Table of minimum optical phonon frequency, maximum zone-centre phonon frequency without LO shift and volume per atom for crystals that contain lanthanum

The calculations used MACE-MPA-0 as implemented in MACE 0.3.16. They were carried out for 12 crystals that contain lanthanum. The table gives the resulting minimum optical phonon frequency, maximum zone-centre phonon frequency without LO shift and volume per atom.

```
crystal              min. optical phonon at Γ (cm⁻¹)  max. phonon at Γ, no LO shift (cm⁻¹)  volume per atom (Å³)
LaSc6AlN8 (Pmm2)                              -225.9                                629.81                 12.10
NaLaTi2Se6 (P4/mmm)                            -60.1                                209.39                 25.05
La2ScInO6 (Fm-3m)                             -283.2                                778.84                 14.00
La4CuPdO8 (C2/m)                              -186.4                                759.32                 15.46
La2AlGaS6 (P4/mmm)                            -107.2                                389.46                 20.78
RbLaPdO3 (Imm2)                               -100.3                                505.03                 16.42
La2Al4Ag3Pd3 (Amm2)                             53.3                                323.11                 19.67
La2LuAlO6 (P-6m2)                             -173.3                                817.45                 15.04
La2AgSi2Pb (Imm2)                              -58.9                                300.13                 25.46
LaNbPb2O6 (P4/mmm)                            -314.9                                745.49                 16.37
LiLa3Au2O6 (C2/m)                               43.9                                597.07                 19.20
La2AlGa3Ni2 (Amm2)                              62.5                                274.59                 20.26
```

Crystals with a larger volume per atom mostly have a lower maximum zone-centre phonon frequency without LO shift. La4CuPdO8 does not fit this pattern when set beside LaSc6AlN8. Its volume per atom is larger, 15.46 Å³ against 12.10 Å³. Its maximum zone-centre phonon frequency without LO shift is higher, 759.32 cm⁻¹ against 629.81 cm⁻¹. The highest maximum zone-centre phonon frequency without LO shift in the table belongs to La2LuAlO6, with 817.45 cm⁻¹. The lowest belongs to NaLaTi2Se6, with 209.39 cm⁻¹. Split the table into the 6 crystals that contain oxygen and the others. The mean maximum zone-centre phonon frequency without LO shift is 700.53 cm⁻¹ in the first group. It is 354.41 cm⁻¹ in the second.

Negative entries in the phonon table stand for imaginary frequencies. An imaginary frequency means that the structure is not stable in this form.